Calculations with PET-MAD-S 1.6 in UPET 0.3.1 gave the formation energy, maximum zone-centre phonon frequency without LO shift, mean nearest-neighbour distance and minimum optical phonon frequency of 14 crystals that contain phosphorus. The table shows the results.

| crystal | structure | formation energy (eV/atom) | max. phonon at Γ, no LO shift (cm⁻¹) | mean nearest-neighbour distance (Å) | min. optical phonon at Γ (cm⁻¹) |
|---|---|---|---|---|---|
| In5SbAs2P2 | I-4m2 | -0.325 | 308 | 2.6218 | 40.0 |
| GaIn2Sb2P | Cm | -0.264 | 332 | 2.5361 | 52.2 |
| Cu3BiAs2P | P-6m2 | 0.588 | 346 | 2.3891 | -120.6 |
| TaNb5P6 | Imm2 | -1.094 | 383 | 2.5388 | 120.1 |
| Al3In3As5P | Cm | -0.487 | 385 | 2.4941 | 48.2 |
| TaNbMoP3 | Amm2 | -0.914 | 412 | 2.4954 | 98.5 |
| Ge3P4 | P6_3/m | 0.258 | 415 | 2.3299 | -125.0 |
| Cu3SbP | P-6m2 | 0.175 | 450 | 2.2824 | -80.0 |
| Al8As5P3 | Cm | -0.655 | 450 | 2.4072 | 61.9 |
| Al3Ga3AsP5 | Pmm2 | -0.608 | 452 | 2.3724 | 69.2 |
| SrHfP6 | Cm | -0.502 | 456 | 2.3529 | 91.0 |
| Cu3BiP | P-6m2 | 0.244 | 470 | 2.2956 | -48.5 |
| Al2B4AsP5 | Pmm2 | -0.305 | 755 | 2.0676 | 95.5 |
| Hg2PH | R3m | 0.490 | 1183 | 2.1342 | -336.1 |

There is an inverse trend between the maximum zone-centre phonon frequency without LO shift and the mean nearest-neighbour distance. Crystals with a higher maximum zone-centre phonon frequency without LO shift mostly show a smaller mean nearest-neighbour distance. TaNbMoP3 and Cu3BiAs2P break the pattern. The maximum zone-centre phonon frequency without LO shift is 412 cm⁻¹ for TaNbMoP3 and 346 cm⁻¹ for Cu3BiAs2P. The mean nearest-neighbour distance is 2.4954 Å for TaNbMoP3 and 2.3891 Å for Cu3BiAs2P, so that of TaNbMoP3 is larger. In this table, the mean nearest-neighbour distance of In5SbAs2P2 is the largest, at 2.6218 Å. That of Al2B4AsP5 is the smallest, at 2.0676 Å. In the table, a negative frequency stands for an imaginary one. An imaginary frequency means the structure is not stable in this form.